Each of the 14 crystals that contain gallium in this table has its formation energy and minimum optical phonon frequency given, calculated with PBEsol in the unnamed plane-wave code.

| crystal | formation energy (eV/atom) | min. optical phonon at Γ (cm⁻¹) |
|---|---|---|
| AlGaO3 (R3c) | -2.51 | 189.2 |
| Sc3GaInN5 (R3m) | -1.20 | 85.8 |
| Al2GaInN4 (Pmm2) | -0.83 | 118.8 |
| AlGaP2S8 (C2) | -0.47 | 56.7 |
| Ga6PN5 (P3m1) | -0.42 | 56.6 |
| AlGaCu2Te2Se2 (C2) | -0.37 | 56.9 |
| Ga2AsP (Pm) | -0.35 | 57.9 |
| GaAuPd2Sn (P3m1) | -0.35 | 51.2 |
| CaZn3Ga (I4mm) | -0.30 | 69.3 |
| GaIn2As2P (Cm) | -0.24 | 56.2 |
| AlGaSbAs (R3m) | -0.23 | 53.3 |
| AlGa2In3Sb6 (C2) | -0.09 | 43.0 |
| GaIn3Sb4 (Cm) | -0.07 | 31.8 |
| Ga2BC2 (I4/mmm) | 0.70 | -122.7 |

The formation energy ranges from -2.51 eV/atom for AlGaO3 up to 0.70 eV/atom for Ga2BC2. Crystals with a higher formation energy mostly have a lower minimum optical phonon frequency. Compare CaZn3Ga and Ga6PN5. The formation energy of CaZn3Ga is higher, -0.30 eV/atom against -0.42 eV/atom, but its minimum optical phonon frequency is higher: 69.3 cm⁻¹ against 56.6 cm⁻¹. The negative entries in the phonon table are not errors. They stand for imaginary frequencies, and an imaginary frequency means the structure is not stable in the form given.